### Calculated distance to the site's neighbours, substitution energy and change in volume per atom of point defects in crystals that contain sulfur

We calculated the distance to the site's neighbours, substitution energy and change in volume per atom of 6 point defects in crystals that contain sulfur with PET-OMAD-S+D3(BJ) in UPET, and the table summarizes the results.

| crystal | crystal structure | defect | mean distance to neighbours (Å) | substitution energy (eV) | change in volume (%) |
|---|---|---|---|---|---|
| InAgS2 | I-42d | Zn-doped, cell of 32 atoms | 2.298 | 0.2 | -1.9 |
| MgZn5Te3S3 | P3m1 | P-doped, cell of 36 atoms | 2.314 | 1.8 | 0.1 |
| WSeS | P-6m2 | V-doped, cell of 24 atoms | 2.347 | -0.5 | -0.9 |
| WMo3S8 | Pmm2 | Se-doped, cell of 24 atoms | 2.501 | 0.6 | 1.0 |
| MgSnSeS | R3m | Ag-doped, cell of 28 atoms | 2.744 | 2.4 | -0.5 |
| ZnCdSeS | R3m | I-doped, cell of 28 atoms | 2.810 | 0.5 | 2.7 |

- The distance to the site's neighbours ranges from 2.298 Å for Zn-doped InAgS2 to 2.810 Å for I-doped ZnCdSeS.
- The change in volume per atom and the distance to the site's neighbours tend to go together in this table: a larger change in volume per atom usually comes with a larger distance to the site's neighbours.
- P-doped MgZn5Te3S3 and V-doped WSeS go against this trend. P-doped MgZn5Te3S3 has the larger change in volume per atom of the two (0.1 % against -0.9 %), yet its distance to the site's neighbours (2.314 Å) is smaller than that of V-doped WSeS (2.347 Å).
- The mean distance to the site's neighbours is 2.634 Å for the 3 crystals that contain selenium and 2.371 Å for all others.

Each defect is neutral, and its energy is taken relative to the pure elements with which atoms are exchanged.